**The volume per atom and density of states near the Fermi level of crystals of space group I4/mmm that contain platinum**

For 7 crystals of space group I4/mmm that contain platinum, the volume per atom and density of states near the Fermi level were calculated with LDA using GPAW 26.7.0, and the results are collected in the following table.

| crystal | volume per atom (Å³) | DOS within 0.2 eV of the Fermi level (states/eV per atom) |
|---|---|---|
| CuPt2 | 13.51 | 1.167 |
| Pt | 14.85 | 1.066 |
| ZrPt2Si2 | 15.51 | 0.663 |
| CaPt2P2 | 16.30 | 0.353 |
| Cu3Pt | 11.98 | 0.322 |
| Pt2Si | 15.04 | 0.243 |
| Al2Pt | 14.66 | 0.234 |

Here, density of states near the Fermi level and volume per atom vary without any clear connection between them.